## Crystals of space group P6_3/mmc with their calculated net spin moment per atom and volume per atom

For each of 13 crystals of space group P6_3/mmc, the table shows the net spin moment per atom and volume per atom. These figures were computed with PBE, using VASP.

| crystal | net moment per atom (μB) | volume per atom (Å³) |
|---|---|---|
| Co3Mo | 0.2 | 11.5 |
| Ta3Cr2AlB5 | 0.0 | 11.8 |
| Nb2V2AlB3 | 0.0 | 12.7 |
| Ru2Si | 0.2 | 13.4 |
| SrFe9Si5 | 0.9 | 13.9 |
| YAlFe3Si | 0.7 | 14.7 |
| YNi2Si | 0.0 | 14.8 |
| Lu3TlFe6Ni2 | 1.1 | 15.7 |
| Sc2Al3Co | 0.0 | 16.7 |
| YCoP | 0.1 | 16.9 |
| CrSi | 0.9 | 17.4 |
| Zr9Cr4Fe | 0.1 | 18.8 |
| Zr2Ti | 0.5 | 21.9 |

Among these crystals, Zr2Ti has the largest volume per atom (21.9 Å³) and Co3Mo the smallest volume per atom (11.5 Å³). The volume per atom and the net spin moment per atom show no clear relation in this table. With 14.7 Å³ and 14.8 Å³, YAlFe3Si and YNi2Si have almost equal volumes per atom. Their net spin moments per atom, 0.7 μB and 0.0 μB, are clearly apart.